What follows are calculated volume per atom, c-axis thermal expansion coefficient at 300 K and minimum optical phonon frequency for 8 crystals of three elements. I did the calculations in VASP at the PBEsol level.

| crystal | structure | volume per atom (Å³) | c-axis thermal expansion coefficient at 300 K (×10⁻⁶/K) | min. optical phonon at Γ (cm⁻¹) |
|---|---|---|---|---|
| CaCd2As2 | P-3m1 | 23.52 | 20.4 | 63.82 |
| CsYS2 | R-3m | 27.99 | 16.5 | 63.82 |
| RbYO2 | R-3m | 16.73 | 16.0 | 75.72 |
| ZnSiO3 | R-3 | 9.03 | 11.7 | 142.90 |
| NiIrRu2 | P-6m2 | 12.93 | 8.1 | 128.89 |
| LiTaO3 | P6_322 | 9.79 | 7.7 | 95.27 |
| TiWN2 | P-6m2 | 9.65 | 3.8 | 227.27 |
| GaCuO2 | P6_3/mmc | 10.94 | 1.8 | 54.26 |

Where the volume per atom is larger, the c-axis thermal expansion coefficient at 300 K is mostly larger as well. GaCuO2 and ZnSiO3 don't fit the trend. Although GaCuO2 has the larger volume per atom (10.94 Å³ versus 9.03 Å³), its c-axis thermal expansion coefficient at 300 K is smaller: 1.8 ×10⁻⁶/K against 11.7 ×10⁻⁶/K. CaCd2As2 comes out on top in c-axis thermal expansion coefficient at 300 K at 20.4 ×10⁻⁶/K, while GaCuO2 sits at the bottom with 1.8 ×10⁻⁶/K.